I used VASP 6.6.1 with r2SCAN to calculate the net spin moments per atom of 13 crystals of space group C2, and the table lists the results. The crystal structures were relaxed beforehand with a different method, PBE+U. I obtained the mean atomic mass from the formula, not from the calculations.

```json
[
  {"crystal": "MgMn5O8", "net moment per atom (μB)": 0.357, "mean atomic mass (u)": 30.50},
  {"crystal": "SrVZnF7", "net moment per atom (μB)": 0.200, "mean atomic mass (u)": 33.69},
  {"crystal": "K4MgCo3F12", "net moment per atom (μB)": 0.150, "mean atomic mass (u)": 29.27},
  {"crystal": "Sr4VFe8O17", "net moment per atom (μB)": 0.566, "mean atomic mass (u)": 37.34},
  {"crystal": "Na5Mn2Ni5O12", "net moment per atom (μB)": 0.625, "mean atomic mass (u)": 29.59},
  {"crystal": "Li10CoSn3O12", "net moment per atom (μB)": 0.115, "mean atomic mass (u)": 26.02},
  {"crystal": "CaMn4BiO7", "net moment per atom (μB)": 0.001, "mean atomic mass (u)": 44.68},
  {"crystal": "LiV5Cu6O12", "net moment per atom (μB)": 0.333, "mean atomic mass (u)": 34.79},
  {"crystal": "Mn4CrSbO8", "net moment per atom (μB)": 0.000, "mean atomic mass (u)": 37.25},
  {"crystal": "SrCr2F10", "net moment per atom (μB)": 0.000, "mean atomic mass (u)": 29.35},
  {"crystal": "Ba2SrCr6O15", "net moment per atom (μB)": 0.500, "mean atomic mass (u)": 38.09},
  {"crystal": "BaVAgF7", "net moment per atom (μB)": 0.100, "mean atomic mass (u)": 42.91},
  {"crystal": "BaNiCuF7", "net moment per atom (μB)": 0.000, "mean atomic mass (u)": 39.26}
]
```

In this table, the net spin moment per atom and the mean atomic mass show no clear relation to each other. Of the crystals in the table, 5 contain fluorine. Their mean net spin moment per atom is 0.090 μB, compared with 0.312 μB for the remaining ones.